For 8 crystals of space group P-3m1, the table gives the densities of states near the Fermi level. These are calculated values, obtained with AM05 in VASP 6.6.1. The crystal structures were relaxed beforehand with r2SCAN, a different method from the one used for the values here. The mean atomic mass is not a calculated result. It follows directly from the chemical formula.

| crystal | DOS within 0.2 eV of the Fermi level (states/eV per atom) | mean atomic mass (u) |
|---|---|---|
| ZrHfN2 | 0.4 | 74.4 |
| CaZn2Sb2 | 0.0 | 82.9 |
| In3Ni2 | 0.3 | 92.4 |
| K2IrF6 | 0.8 | 42.7 |
| HfMoN2 | 0.3 | 75.6 |
| HfCrN2 | 0.4 | 64.6 |
| HfWN2 | 0.2 | 97.6 |
| K2RhF6 | 0.8 | 32.8 |

By and large, the mean atomic mass and the density of states near the Fermi level move in opposite directions here: where the mean atomic mass is higher, the density of states near the Fermi level is usually lower. The trend does not hold for In3Ni2 compared with CaZn2Sb2. Although In3Ni2 has the higher mean atomic mass, 92.4 u against 82.9 u, its density of states near the Fermi level of 0.3 states/eV per atom is higher than the 0.0 states/eV per atom of CaZn2Sb2. The density of states near the Fermi level declines steadily through HfCrN2 0.4 states/eV per atom, HfMoN2 0.3 states/eV per atom, HfWN2 0.2 states/eV per atom, where only one element changes, each time to the next one down the same group.